## Electron affinity, ionisation energy and band gap of sheets that contain molybdenum

This table lists the electron affinity, ionisation energy and band gap of 6 sheets that contain molybdenum. We calculate all values with r2SCAN in VASP. Before these calculations, we relax all crystal structures with r2SCAN+D3(BJ).

| crystal | form | electron affinity (eV) | ionisation energy (eV) | band gap (eV) |
|---|---|---|---|---|
| Mo2TeSe2S | 2 layers | 4.130 | 5.472 | 1.342 |
| WMoTe4 | single layer | 3.773 | 4.939 | 1.166 |
| WMoSe2S2 | 5 layers | 4.156 | 5.199 | 1.043 |
| MoSe2 | 3 layers | 4.057 | 5.227 | 1.170 |
| WMoSe4 | 3 layers | 3.954 | 5.152 | 1.198 |
| WMoTeSe3 | 2 layers | 3.656 | 4.718 | 1.062 |

A higher ionisation energy generally goes with a larger electron affinity in this table. Compare Mo2TeSe2S with WMoSe2S2: Mo2TeSe2S has a higher ionisation energy (5.472 eV against 5.199 eV), and still its electron affinity is smaller (4.130 eV against 4.156 eV). Averaged over the 3 crystals that contain tellurium, the electron affinity comes to 3.853 eV. The other crystals give a mean of 4.056 eV. WMoTeSe3 shows the smallest electron affinity (3.656 eV), while WMoSe2S2 shows the largest (4.156 eV).